PBE+U calculations in VASP gave the band gap on the k-point mesh, maximum atomic spin moment and formation energy listed here for 11 crystals that contain iron. Zero stands for any gap under 0.1 eV.

| crystal | gap on the k-point mesh (eV) | max. spin moment of an atom (μB) | formation energy (eV/atom) |
|---|---|---|---|
| Ca4Fe6O13 (Fmm2) | 3.1 | 4.21 | -2.234 |
| KHfFeF7 (Cmcm) | 4.3 | 3.80 | -3.537 |
| Ca3ScFeO6 (R-3c) | 2.5 | 4.22 | -3.075 |
| Ta2Fe2O6F (Imma) | 0.0 | 3.79 | -2.553 |
| Li3Cr3FeO8 (P-1) | 0.8 | 4.27 | -2.198 |
| Ba2VFeO5 (Cc) | 1.6 | 4.06 | -2.588 |
| Rb4CaFe3F12 (R-3m) | 3.5 | 3.78 | -3.015 |
| Sr4Fe3F14 (P-62m) | 3.5 | 3.77 | -3.501 |
| Ca4VFeO8 (Cmmm) | 1.3 | 4.26 | -2.838 |
| KFeAsO4 (P2_12_12_1) | 2.4 | 3.73 | -1.886 |
| Li5Mn5Fe2O12 (C2) | 0.0 | 4.39 | -2.040 |

Where the band gap on the k-point mesh is larger, the formation energy is usually lower. Compare KFeAsO4 and Ta2Fe2O6F: the band gap on the k-point mesh of KFeAsO4 is larger (2.4 eV against 0.0 eV), but its formation energy is higher (-1.886 eV/atom against -2.553 eV/atom).

Ca4Fe6O13 and Ca4VFeO8 are another exception: Ca4Fe6O13 has the larger band gap on the k-point mesh (3.1 eV against 1.3 eV), but its formation energy is higher (-2.234 eV/atom against -2.838 eV/atom). Averaged over the 8 crystals that contain oxygen, the formation energy is -2.426 eV/atom. For the others it is -3.351 eV/atom. Of all entries, KFeAsO4 has the highest formation energy (-1.886 eV/atom) and KHfFeF7 the lowest formation energy (-3.537 eV/atom).